The following values of Poisson's ratio, transverse speed of sound and Young's modulus were computed for 8 crystals that contain tellurium. All calculations were performed with PBE in VASP 6.6.1.

| crystal | Poisson's ratio | transverse speed of sound (km/s) | Young's modulus (GPa) |
|---|---|---|---|
| GaTlTe2 (I4/mcm) | 0.268 | 1.31 | 29.5 |
| CdTe (zinc blende) | 0.342 | 1.54 | 35.6 |
| Ga2HgTe4 (I-4) | 0.247 | 1.59 | 37.8 |
| Cd3TeSeS (Cm) | 0.346 | 1.69 | 40.4 |
| ZnCd3Te2Se2 (Cmm2) | 0.331 | 1.71 | 42.4 |
| MgTe (P6_422) | 0.345 | 1.80 | 36.0 |
| GeTe (NiAs type) | 0.246 | 2.19 | 71.5 |
| GeTe (rock salt) | 0.171 | 2.59 | 96.5 |

If the crystals are compared pairwise, the one with the higher transverse speed of sound mostly also has the higher Young's modulus. If MgTe is compared with Cd3TeSeS, the tendency is seen to be reversed. The transverse speed of sound of MgTe (1.80 km/s) is higher than that of Cd3TeSeS (1.69 km/s), whereas its Young's modulus (36.0 GPa) is lower than that of Cd3TeSeS (40.4 GPa). The highest Young's modulus in the table is found for GeTe (rock salt), at 96.5 GPa, and the lowest Young's modulus for GaTlTe2, at 29.5 GPa.